VASP calculations with PBE provided the Fermi velocity and density of states near the Fermi level of the 6 crystals of space group R-3m that contain phosphorus in the table. The crystal structures were relaxed beforehand with PBEsol, a different method from the one used for these values. The mean atomic mass is not a result of the calculations. It follows from the chemical formula.

| crystal | mean Fermi velocity (×10⁵ m/s) | mean atomic mass (u) | DOS within 0.2 eV of the Fermi level (states/eV per atom) |
|---|---|---|---|
| Ta2BP | 4.510 | 101 | 0.4 |
| In2AsP | 6.873 | 84 | 0.5 |
| Mn2PCl | 2.762 | 44 | 0.6 |
| Mn2PBr | 2.610 | 55 | 0.6 |
| Mn2PI | 2.532 | 67 | 0.7 |
| Co2PF | 2.676 | 42 | 0.7 |

Crystals with a higher Fermi velocity generally have a lower density of states near the Fermi level. Contrary to this tendency, the density of states near the Fermi level of In2AsP (0.5 states/eV per atom) is higher than that of Ta2BP (0.4 states/eV per atom), even though the Fermi velocity of In2AsP (6.873 ×10⁵ m/s) is higher than that of Ta2BP (4.510 ×10⁵ m/s). The 3 crystals that contain manganese have a mean density of states near the Fermi level of 0.6 states/eV per atom, the others a mean of 0.5 states/eV per atom.